Values of electron affinity, ionisation energy and band gap in films with (100) faces that contain oxygen

Calculations with HSE06@PBE, run in GPAW 26.7.0, provide the electron affinity, ionisation energy and band gap of the 12 films with (100) faces that contain oxygen below. The crystal structures come from an earlier relaxation with a different method, PBE.

```
crystal	crystal structure	film	electron affinity (eV)	ionisation energy (eV)	band gap (eV)
SiO2(100)	P4_32_12	7.6 Å	2.020	9.387	7.4
SiGeO4(100)	P2_1	8.8 Å	3.802	9.758	6.0
ZrO2(100)	P4_2/mnm	9.8 Å	2.901	8.777	5.9
LaAlO3(100)	I4/mcm	10.8 Å	1.844	7.329	5.5
MgTaNbO6(100)	P4_2nm	9.5 Å	4.334	9.163	4.8
GeO2(100)	rutile	6.7 Å	6.019	9.822	3.8
SnSiO4(100)	P-42_1m	6.8 Å	5.352	9.054	3.7
AlGaTeO6(100)	P-42_1m	4.6 Å	5.869	9.416	3.5
HfSnO4(100)	C2/m	10.5 Å	4.033	7.305	3.3
InHO2(100)	Pmn2_1	11.7 Å	4.662	7.677	3.0
SnO2(100)	rutile	12.1 Å	6.608	9.347	2.7
ZnSnO3(100)	C2/m	6.3 Å	5.410	7.620	2.2
```

The electron affinity ranges from 1.844 eV for LaAlO3(100) to 6.608 eV for SnO2(100). A larger band gap generally goes along with a smaller electron affinity in this table, although the trend is not strict. Compared with InHO2(100), GeO2(100) has a larger band gap (3.8 eV against 3.0 eV) and still an electron affinity that is larger (6.019 eV against 4.662 eV). SiGeO4(100) and LaAlO3(100) also break the tendency. The band gap of SiGeO4(100) is larger (6.0 eV against 5.5 eV), but its electron affinity is larger, at 3.802 eV against 1.844 eV.